For 6 crystals of space group P4/mmm we computed the net spin moment per atom, maximum zone-centre phonon frequency without LO shift and Fermi velocity with r2SCAN in the unnamed code, and the results are collected in the table.

```
crystal,net moment per atom (μB),"max. phonon at Γ, no LO shift (cm⁻¹)",mean Fermi velocity (×10⁵ m/s)
Eu2TeS,3.5,154.0,1.4
FePdPt2,1.2,215.2,4.2
CoMo,0.8,239.7,6.0
Sc2GaCo,0.2,266.2,4.4
Sc2AlCo,0.2,291.4,4.2
Al2CoNi,0.3,394.8,4.0
```

Crystals with a larger net spin moment per atom tend to have a lower maximum zone-centre phonon frequency without LO shift, though this is not a strict rule. An example that breaks the trend is Al2CoNi, which has a larger net spin moment per atom than Sc2GaCo (0.3 μB and 0.2 μB) but a maximum zone-centre phonon frequency without LO shift that is higher (394.8 cm⁻¹ and 266.2 cm⁻¹).